The table below lists the net spin moment per atom and density of states near the Fermi level of 9 films that contain manganese, calculated with LDA in VASP. Prior to the calculations, each structure was relaxed with PBEsol.

| crystal | crystal structure | film | net moment per atom (μB) | DOS within 0.2 eV of the Fermi level (states/eV per atom) |
|---|---|---|---|---|
| MnBe3(111) | Cu3Au type | 11.2 Å | 0.1 | 0.6 |
| MnSn2(101) | I4/mcm | 10.3 Å | 0.7 | 0.7 |
| CsMnP(100) | P4/nmm | 9.5 Å | 0.6 | 0.8 |
| MnB(001) | Pnma | 6.1 Å | 0.7 | 0.9 |
| MnCoSi(100) | Pnma | 8.4 Å | 1.2 | 0.9 |
| BaMn2Sb2(101) | I4/mmm | 4.2 Å | 1.3 | 1.0 |
| NbMn(010) | Cmmm | 13.4 Å | 0.1 | 1.2 |
| Mn2FeNi(110) | P4mm | 3.5 Å | 2.6 | 1.4 |
| MnFeTe2(10-10) | P-3m1 | 3.5 Å | 1.4 | 1.4 |

Where net spin moment per atom is larger, density of states near the Fermi level is usually higher too. Compare MnSn2(101) with NbMn(010). The net spin moment per atom of MnSn2(101) is larger (0.7 μB against 0.1 μB), yet its density of states near the Fermi level (0.7 states/eV per atom) is lower than that of NbMn(010) (1.2 states/eV per atom).